Calculated maximum zone-centre phonon frequency without LO shift, volume per atom and elastic constant C12 of crystals that contain nitrogen

The table below lists the maximum zone-centre phonon frequency without LO shift, volume per atom and elastic constant C12 of 11 crystals that contain nitrogen, as calculated with rVV10 in the unnamed code.

| crystal | max. phonon at Γ, no LO shift (cm⁻¹) | volume per atom (Å³) | C12 (GPa) |
|---|---|---|---|
| ThN (rock salt) | 346.3 | 17.74 | 100.3 |
| ZrN (rock salt) | 465.5 | 12.39 | 193.6 |
| InBPN (P-6m2) | 718.1 | 18.21 | 161.3 |
| AlN (P-6m2) | 837.6 | 12.87 | 228.1 |
| B2PN (P-6m2) | 1322.2 | 12.73 | 226.4 |
| BN (P-6m2) | 1328.7 | 9.09 | 190.6 |
| BN (P6_3/mmc) | 1329.7 | 9.17 | 189.7 |
| B3AsN2 (P6_3/mmc) | 1388.6 | 12.51 | 256.5 |
| B6PN5 (R32) | 1410.6 | 10.52 | 181.5 |
| B6AsN5 (R32) | 1419.1 | 10.88 | 179.3 |
| CuH12C4N20F2 (P4nc) | 3413.4 | 9.07 | 39.0 |

Among the crystals in the table, B3AsN2 has the highest elastic constant C12, at 256.5 GPa, while CuH12C4N20F2 has the lowest, at 39.0 GPa. In these data the elastic constant C12 shows no consistent dependence on the volume per atom. Although the volume per atom of BN (P-6m2) (9.09 Å³) is close to that of CuH12C4N20F2 (9.07 Å³), the two differ markedly in elastic constant C12, with 190.6 GPa and 39.0 GPa.